# Calculated effective electron mass and minimum direct gap of crystals of space group Pm

The following table gives the effective electron mass and minimum direct gap of 11 crystals of space group Pm, as calculated with LDA in GPAW. These calculations were performed on structures relaxed in advance with rev-vdW-DF2.

```json
[
  {"crystal": "Pb8Te2Se3S3", "electron mass (mₑ)": 0.37, "minimum direct gap (eV)": 0.347},
  {"crystal": "Ge2Sn2Te2SeS", "electron mass (mₑ)": 0.33, "minimum direct gap (eV)": 0.366},
  {"crystal": "Ge4Te3S", "electron mass (mₑ)": 0.17, "minimum direct gap (eV)": 0.384},
  {"crystal": "Ge8Te3Se4S", "electron mass (mₑ)": 0.24, "minimum direct gap (eV)": 0.482},
  {"crystal": "Ge3SnAsS2Cl", "electron mass (mₑ)": 0.36, "minimum direct gap (eV)": 0.588},
  {"crystal": "Ge3PbSe3S", "electron mass (mₑ)": 0.31, "minimum direct gap (eV)": 0.746},
  {"crystal": "Mg2CdSnO4", "electron mass (mₑ)": 0.64, "minimum direct gap (eV)": 0.968},
  {"crystal": "WSiP2O8", "electron mass (mₑ)": 2.11, "minimum direct gap (eV)": 1.136},
  {"crystal": "WSiBi2O8", "electron mass (mₑ)": 1.11, "minimum direct gap (eV)": 1.696},
  {"crystal": "WSiAs2O8", "electron mass (mₑ)": 1.59, "minimum direct gap (eV)": 1.932},
  {"crystal": "WSiSb2O8", "electron mass (mₑ)": 2.37, "minimum direct gap (eV)": 1.978}
]
```

The effective electron mass ranged from 0.17 mₑ for Ge4Te3S to 2.37 mₑ for WSiSb2O8. In most cases, a larger effective electron mass was accompanied by a larger minimum direct gap. An exception to this tendency was Pb8Te2Se3S3: its effective electron mass was larger than that of Ge8Te3Se4S (0.37 mₑ against 0.24 mₑ), yet its minimum direct gap was smaller (0.347 eV against 0.482 eV). Among the crystals in the table, 4 contain silicon. Their mean effective electron mass was 1.79 mₑ, while that of the others was 0.35 mₑ.